Calculated density of states near the Fermi level and work function of films with (010) faces that contain nickel

For each of 10 films with (010) faces that contain nickel, the table shows the density of states near the Fermi level and work function. These are calculated values (PBE, CP2K). All structures had been relaxed with PBEsol before these calculations.

| crystal | crystal structure | film | DOS within 0.2 eV of the Fermi level (states/eV per atom) | work function (eV) |
|---|---|---|---|---|
| Ni3Pd2Si5(010) | – | 8 Å, Pd at the surface | 0.24 | 4.8 |
| Mg3NiC4(010) | Immm | 10.8 Å | 0.29 | 4.0 |
| CoNiSiGe(010) | Pmc2_1 | 17.5 Å | 0.36 | 4.3 |
| Al3Ni2Pt(010) | Cmmm | 12.3 Å | 0.40 | 4.9 |
| AlNi2As(010) | Pmc2_1 | 11.1 Å | 0.52 | 4.7 |
| YNi(010) | Pnma | 8.1 Å | 0.75 | 3.3 |
| Ti2NiPtSi2(010) | P2_1/m | 7.4 Å | 0.83 | 4.5 |
| TiNi(010) | P2_1/m | 11.9 Å | 0.95 | 4.3 |
| NiCu2Pt(010) | C2/m | 7.9 Å | 1.02 | 4.8 |
| VNi2(010) | Immm | 8.8 Å | 1.26 | 4.5 |

Sorting by work function leaves the density of states near the Fermi level scattered without a visible pattern. The mean work function is 4.7 eV among the 3 crystals that contain platinum and 4.3 eV among the others. The largest work function belongs to Al3Ni2Pt(010) (4.9 eV), the smallest work function to YNi(010) (3.3 eV).